The following table gathers calculated values of the ionisation energy and mean nearest-neighbour distance for 19 films that contain nitrogen. All of them come from PBEsol calculations carried out in VASP.

```
crystal          crystal structure                     film  ionisation energy (eV)  mean nearest-neighbour distance (Å)
Si2CN4(100)                   Aea2                    8.3 Å                    6.55                                1.478
AlBPN(11-20)                   R3m                    6.3 Å                    5.26                                1.694
B3P2N(110)                       –   10 Å, N at the surface                    4.91                                1.766
Ga3NO3(0001)                P6_3/m                    4.7 Å                    5.46                                1.796
GaAlN2(11-20)                  R3m                    6.3 Å                    5.81                                1.843
AlN(110)               zinc blende                   10.8 Å                    5.64                                1.855
Ga3AlN4(11-20)                P3m1                    4.7 Å                    5.58                                1.856
AlGaInN3(11-20)               P3m1                    8.1 Å                    5.31                                1.911
CdGeN2(11-20)                 P3m1                    8.2 Å                    5.06                                1.912
TaNO(100)                     C2/m                    6.2 Å                    7.41                                1.954
Al2GaN3(11-20)               P-3m1                    7.3 Å                    4.58                                1.969
Ga2PN(11-20)                  P3m1                    7.0 Å                    5.33                                1.998
Sc2GaN3(10-10)                   –   8 Å, Sc at the surface                    4.25                                2.018
HgSnN2(11-20)                  R3m                    5.4 Å                    5.11                                2.027
LiZnN(110)            half-Heusler                    5.2 Å                    4.06                                2.034
ScGaInN3(11-20)               P3m1                    6.3 Å                    4.56                                2.035
YScAlN3(11-20)                P3m1                    4.8 Å                    3.48                                2.048
ScIn2N3(110)                     –  11 Å, Sc at the surface                    3.52                                2.086
ScInN2(010)                   C2/m                    6.5 Å                    4.40                                2.121
```

There is a general tendency for the ionisation energy to be lower where the mean nearest-neighbour distance is larger. The tendency breaks down for TaNO(100) and AlBPN(11-20): TaNO(100) has the larger mean nearest-neighbour distance of the two (1.954 Å against 1.694 Å), yet its ionisation energy (7.41 eV) is higher than that of AlBPN(11-20) (5.26 eV). With a mean nearest-neighbour distance of 1.954 Å for TaNO(100) and 1.969 Å for Al2GaN3(11-20), the two crystals are close in this respect, but their ionisation energy values of 7.41 eV and 4.58 eV are clearly apart. The mean nearest-neighbour distance is largest for ScInN2(010) (2.121 Å) and smallest for Si2CN4(100) (1.478 Å).